This page collects calculated elastic constant C12, minimum optical phonon frequency and elastic constant C33 for 7 elemental crystals. The calculations used PBE+D3(BJ) as implemented in VASP 6.6.1.

| crystal | structure | C12 (GPa) | min. optical phonon at Γ (cm⁻¹) | C33 (GPa) |
|---|---|---|---|---|
| S | P3_121 | 5.0 | 126 | 124 |
| S | P3_221 | 5.0 | 127 | 124 |
| Se | P3_221 | 9.3 | 125 | 98 |
| Se | P3_121 | 9.4 | 125 | 98 |
| Te | P3_221 | 12.1 | 81 | 87 |
| Te | P3_121 | 12.3 | 81 | 87 |
| As | R-3m | 35.1 | 164 | 64 |

In this set, the minimum optical phonon frequency does not follow the elastic constant C33 in any clear way.